Table of computed defect formation energy and density of states near the Fermi level for point defects in crystals that contain boron

The table below lists the defect formation energy and density of states near the Fermi level of 10 point defects in crystals that contain boron. All values were calculated with r2SCAN in GPAW.

| crystal | crystal structure | defect | defect formation energy (eV) | DOS within 0.4 eV of the Fermi level (states/eV per atom) |
|---|---|---|---|---|
| W2B | I4/mcm | H interstitial, cell of 25 atoms | 0.8 | 0.480 |
| WB2 | P6_3/mmc | B vacancy (site 2 of 3), cell of 47 atoms | −0.6 | 0.267 |
| OsB2 | Pmmn | Os vacancy, cell of 23 atoms | 2.7 | 0.220 |
| MgHfB4 | Pmmm | H interstitial, cell of 25 atoms | 1.2 | 0.177 |
| RhB | NiAs type | Rh vacancy, cell of 31 atoms | 2.1 | 0.171 |
| B3PN2 | P3m1 | P vacancy, cell of 23 atoms | 2.4 | 0.134 |
| LaB6 | Pm-3m | B interstitial, cell of 29 atoms | 5.1 | 0.128 |
| HfB2 | P6/mmm | H interstitial, cell of 25 atoms | 1.9 | 0.123 |
| B4AsN3 | Pmm2 | N vacancy (site 1 of 2), cell of 31 atoms | 5.9 | 0.111 |
| Ga3BAs4 | P3m1 | As vacancy (site 3 of 4), cell of 31 atoms | 3.1 | 0.086 |

- Among the crystals in the table, the N vacancy in B4AsN3 has the highest defect formation energy, at 5.9 eV, and the B vacancy in WB2 has the lowest defect formation energy, at −0.6 eV.
- A higher defect formation energy is, for the most part, accompanied by a lower density of states near the Fermi level.
- One deviation concerns the Os vacancy in OsB2 and the H interstitial in HfB2. The defect formation energy is higher for the Os vacancy in OsB2, at 2.7 eV against 1.9 eV, but the density of states near the Fermi level of the Os vacancy in OsB2, 0.220 states/eV per atom, is higher than that of the H interstitial in HfB2, 0.123 states/eV per atom.